## Calculated maximum atomic spin moment and maximum gap near the Fermi level of point defects in crystals that contain silicon

This table collects PBE results for the maximum atomic spin moment and maximum gap near the Fermi level of 8 point defects in crystals that contain silicon. I performed the calculations with Quantum ESPRESSO. The structures used here had been relaxed beforehand with PBEsol, a different method.

| crystal | crystal structure | defect | max. spin moment of an atom (μB) | max. gap near the Fermi level (eV) |
|---|---|---|---|---|
| Si3Ge3N8 | Pm | 12.5% O | 0.1 | 1.0 |
| Si3GeO8 | C2 | Si vacancy (site 2 of 2), cell of 23 atoms | 0.7 | 2.7 |
| Zr3Si3N8 | R3 | C-doped, cell of 28 atoms | 0.4 | 1.2 |
| Si2GeN4 | Cc | N vacancy (site 2 of 4), cell of 27 atoms | 0.1 | 1.1 |
| Si2GeO6 | C2 | 16.7% N | 0.5 | 3.0 |
| TiSiC2 | P3m1 | Ta-doped, cell of 36 atoms | 0.1 | 0.7 |
| ZrSiC2 | P6_3mc | 25% Sc, +1% biaxial strain in the (0001) plane | 0.4 | 0.7 |
| Si5GeN8 | I-4 | Si vacancy (site 2 of 2), cell of 27 atoms | 0.4 | 2.5 |

Among the crystals, 5 contain germanium. Their mean maximum gap near the Fermi level is 2.1 eV, compared with 0.9 eV for the others. In general, the maximum atomic spin moment is larger where the maximum gap near the Fermi level is larger, although the trend is not strict. An exception is found for the N vacancy in Si2GeN4 and ZrSiC2 with 25% Sc: the maximum gap near the Fermi level of the N vacancy in Si2GeN4 is larger (1.1 eV against 0.7 eV), yet its maximum atomic spin moment is smaller (0.1 μB against 0.4 μB).